**Maximum shift of a host atom, defect formation energy and outward shift of the neighbours in a set of point defects in crystals that contain strontium**

For 11 point defects in crystals that contain strontium, the maximum shift of a host atom, defect formation energy and outward shift of the neighbours were calculated with SevenNet-l3i5 using SevenNet. The results are collected in the following table.

| crystal | crystal structure | defect | max. shift of a host atom (Å) | defect formation energy (eV) | mean outward shift of neighbours (Å) |
|---|---|---|---|---|---|
| SrPt2 | cubic Laves | Sr vacancy, cell of 23 atoms | 0.28 | -0.168 | -0.044 |
| SrF2 | fluorite | Sr vacancy, cell of 23 atoms | 0.30 | 1.885 | 0.304 |
| SrZrTeO6 | P312 | O vacancy, cell of 26 atoms | 0.44 | 2.945 | 0.142 |
| SrPtAs | P6_3/mmc | Pt vacancy, cell of 23 atoms | 0.16 | 0.922 | -0.118 |
| Sr2H3I | P-3m1 | I vacancy, cell of 23 atoms | 0.05 | 2.801 | 0.004 |
| NaSr2LaTi4O12 | P-42m | Na-on-Ti antisite, cell of 40 atoms | 0.23 | 10.563 | 0.168 |
| SrFe2As2 | I4/mmm | Fe vacancy, cell of 24 atoms | 0.12 | 0.207 | -0.095 |
| BaSrMgTeO6 | F-43m | Te vacancy, cell of 39 atoms | 0.18 | 12.734 | 0.093 |
| BaSrF4 | Pmn2_1 | Sr vacancy, cell of 23 atoms | 0.43 | 12.374 | 0.254 |
| Sr2NbRuO6 | I4/m | O vacancy (6-fold site), cell of 29 atoms | 0.15 | 4.632 | -0.040 |
| Sr2ZrTiO6 | I4/m | O vacancy (4-fold site), cell of 29 atoms | 0.21 | 5.866 | 0.045 |

Among the entries, the Sr vacancy in SrF2 has the largest outward shift of the neighbours, at 0.304 Å, and the Pt vacancy in SrPtAs has the smallest outward shift of the neighbours, at -0.118 Å. In general, the maximum shift of a host atom is larger where the outward shift of the neighbours is larger. A counterexample is provided by the I vacancy in Sr2H3I and the Pt vacancy in SrPtAs. The former has the larger outward shift of the neighbours, 0.004 Å as opposed to -0.118 Å, but the smaller maximum shift of a host atom, 0.05 Å as opposed to 0.16 Å. Defect energies here refer to neutral defects, with the pure elements as the source and sink of exchanged atoms.